## Calculated formation energy, band gap and Young's modulus of crystals that contain oxygen

For 9 crystals that contain oxygen, the formation energy, band gap and Young's modulus come from calculations with PBEsol in Quantum ESPRESSO. The table collects them.

| crystal | structure | formation energy (eV/atom) | band gap (eV) | Young's modulus (GPa) |
|---|---|---|---|---|
| NaHO | P2_1/m | −1.355 | 2.97 | 34.1 |
| KNa3O2 | Pn-3m | −1.115 | 1.54 | 38.6 |
| Na3AgO | Pm-3m | −0.617 | 0.30 | 48.2 |
| Li2SnO3 | Cmc2_1 | −1.825 | 2.13 | 72.1 |
| ZnCu3O4 | Pm-3m | −0.696 | 0.00 | 130.4 |
| Sc3GaO | Pm-3m | −1.628 | 0.00 | 185.6 |
| ScInO3 | R3c | −2.622 | 2.88 | 187.2 |
| Y2ScAlO6 | R-3 | −3.490 | 4.42 | 203.5 |
| Ba2NbAlO6 | Fm-3m | −3.057 | 3.07 | 258.6 |

The highest Young's modulus belongs to Ba2NbAlO6, at 258.6 GPa. The lowest belongs to NaHO, at 34.1 GPa. Crystals with a higher Young's modulus mostly have a lower formation energy. An exception to the trend: Na3AgO has a higher Young's modulus than NaHO (48.2 GPa against 34.1 GPa), but a higher formation energy (−0.617 eV/atom against −1.355 eV/atom). Band gaps from PBEsol are usually smaller than measured ones.